### The outward shift of the neighbours and maximum shift of a host atom of point defects in crystals that contain tantalum from calculation

We start with 9 point defects in crystals that contain tantalum. Their outward shift of the neighbours and maximum shift of a host atom were calculated with PET-OMAD-S in UPET, and the table shows the results.

| crystal | crystal structure | defect | mean outward shift of neighbours (Å) | max. shift of a host atom (Å) |
|---|---|---|---|---|
| Ta7Nb9 | Pm-3m | Nb vacancy (next to 1 Nb and 7 Ta), cell of 31 atoms | −0.1 | 0.082 |
| TaNb2C3 | I4/mmm | C-on-Nb antisite, cell of 30 atoms | 0.0 | 0.103 |
| TaNbVC3 | P3m1 | Ta-on-Nb antisite, cell of 24 atoms | 0.0 | 0.047 |
| TaNbP2 | Imm2 | Nb-on-Ta antisite, cell of 32 atoms | 0.0 | 0.003 |
| TiTa2Si4Ge2 | C2 | Ti-on-Si antisite (next to 5 Si, 2 Ta and 3 Ti), cell of 27 atoms | 0.0 | 0.123 |
| HfTaC2 | R-3m | C vacancy, cell of 27 atoms | 0.1 | 0.093 |
| TiTaNbC3 | I4mm | C vacancy (next to 1 Nb, 1 Ta and 4 Ti), cell of 29 atoms | 0.1 | 0.147 |
| TaWO4 | P-42_1m | Ta vacancy, cell of 23 atoms | 0.1 | 0.288 |
| Ba3Ti2TaO9 | Cmmm | Ti vacancy, cell of 29 atoms | 0.2 | 0.220 |

The Ta vacancy in TaWO4 stands out with the largest maximum shift of a host atom in the table (0.288 Å), while the smallest maximum shift of a host atom belongs to the Nb-on-Ta antisite in TaNbP2 (0.003 Å). As a rule, though not without exceptions, the crystals whose maximum shift of a host atom is larger also have a larger outward shift of the neighbours.

The Nb vacancy in Ta7Nb9 and the Nb-on-Ta antisite in TaNbP2 are an example that does not fit. Although the maximum shift of a host atom of the Nb vacancy in Ta7Nb9 is larger (0.082 Å, versus 0.003 Å for the Nb-on-Ta antisite in TaNbP2), its outward shift of the neighbours is smaller (−0.1 Å, versus 0.0 Å). We see a further exception when the Ti-on-Si antisite in TiTa2Si4Ge2 is compared with the C vacancy in HfTaC2. Here the Ti-on-Si antisite in TiTa2Si4Ge2 has the larger maximum shift of a host atom, 0.123 Å against 0.093 Å for the C vacancy in HfTaC2. Its outward shift of the neighbours, however, is smaller: 0.0 Å for the Ti-on-Si antisite in TiTa2Si4Ge2 and 0.1 Å for the C vacancy in HfTaC2. Taking the mean maximum shift of a host atom of the 5 crystals that contain niobium gives 0.076 Å, and the same mean for all the others gives 0.181 Å.